The table lists Young's modulus and elastic constant C11 for 8 crystals of three elements, calculated at the PET-OMat-S level with UPET.

```
crystal   structure  Young's modulus (GPa)  C11 (GPa)
TiTa3Si4      Pm-3m                  114.6     333.30
TiWSi2         R-3m                  123.5     199.66
TiAl2Co2     I4/mmm                  181.9     196.66
ZnAl4Pd        I422                   53.5     129.88
SrVAs2       I4/mmm                   90.0     109.62
In7As3P4        R3m                   73.3      97.58
Pb2TeSe        R-3m                   49.9      69.30
GaIn2Sb3      I-4m2                   49.6      66.57
```

Young's modulus and elastic constant C11 tend to increase together across the table. An exception is TiAl2Co2: its Young's modulus is higher than that of TiTa3Si4 (181.9 GPa against 114.6 GPa), yet its elastic constant C11 is lower (196.66 GPa against 333.30 GPa). The 3 crystals that contain titanium have a mean Young's modulus of 140.0 GPa, against 63.3 GPa for the rest. The Young's modulus ranges from 49.6 GPa for GaIn2Sb3 to 181.9 GPa for TiAl2Co2.